This table summarises the refractive index, minimum direct gap and maximum zone-centre phonon frequency without LO shift of 14 crystals of space group I-4. The values are not measured but were calculated with r2SCAN in the unnamed plane-wave code.

| crystal | long-wavelength refractive index | minimum direct gap (eV) | max. phonon at Γ, no LO shift (cm⁻¹) |
|---|---|---|---|
| GeSnSe4 | 2.53 | 1.9 | 282 |
| GaAgSnS4 | 2.45 | 2.0 | 354 |
| AlGaCdSe4 | 2.47 | 2.4 | 366 |
| ZnAlGaSe4 | 2.48 | 2.5 | 367 |
| GaAuSiSe4 | 2.81 | 1.6 | 411 |
| Li2BeSnS4 | 2.17 | 3.0 | 509 |
| Na2CuPS4 | 2.23 | 2.5 | 514 |
| Mg2SiSnN4 | 2.19 | 3.0 | 787 |
| BeTeO4 | 1.69 | 3.8 | 845 |
| LuYV2O8 | 2.17 | 3.1 | 845 |
| Ca2SiGeN4 | 2.22 | 4.3 | 855 |
| Si4GeC5 | 2.60 | 2.4 | 858 |
| Sr2SiGeN4 | 2.23 | 4.1 | 861 |
| GaPO4 | 1.54 | 5.8 | 1063 |

Of the crystals listed, GaAuSiSe4 has the highest refractive index, at 2.81, and GaPO4 the lowest refractive index, at 1.54. A higher refractive index is, for the most part, accompanied by a smaller minimum direct gap. One departure concerns Sr2SiGeN4 and Li2BeSnS4. With a refractive index of 2.23, Sr2SiGeN4 exceeds Li2BeSnS4 (2.17), while its minimum direct gap, at 4.1 eV, is larger than that of Li2BeSnS4, at 3.0 eV. The mean refractive index is 1.80 among the 3 crystals that contain oxygen and 2.40 among those that do not.